The table below listed the effective electron mass, effective hole mass and band gap of 9 crystals of four elements, all calculated with LAK in VASP. Before these calculations, the crystal structures had been relaxed with PBEsol.

```
crystal    structure  electron mass (mₑ)  hole mass (mₑ)  band gap (eV)
CsSnI2Br      P4/mmm                0.07           0.035           0.35
In2CuPS2       I-4m2                0.13           0.375           0.57
SrLi4CS        P-6m2                0.34           0.745           0.84
AlGaInAs3         P1                0.09           0.197           1.63
YAl2InN4         R3m                0.55           0.715           1.86
Al2GeSnO6         R3                0.75           1.676           1.93
CaLi2PbO4      I-42m                0.59           3.557           2.15
TiSnPb2O6       P4mm                0.87           0.718           2.24
SrLa2TiO6        R32                1.15           3.703           2.47
```

The table showed a tendency for the band gap to be larger in crystals whose effective electron mass was larger. This did not hold for In2CuPS2 and AlGaInAs3. Although the effective electron mass was larger for In2CuPS2 (0.13 mₑ) than for AlGaInAs3 (0.09 mₑ), the band gap of In2CuPS2 (0.57 eV) was smaller than that of AlGaInAs3 (1.63 eV).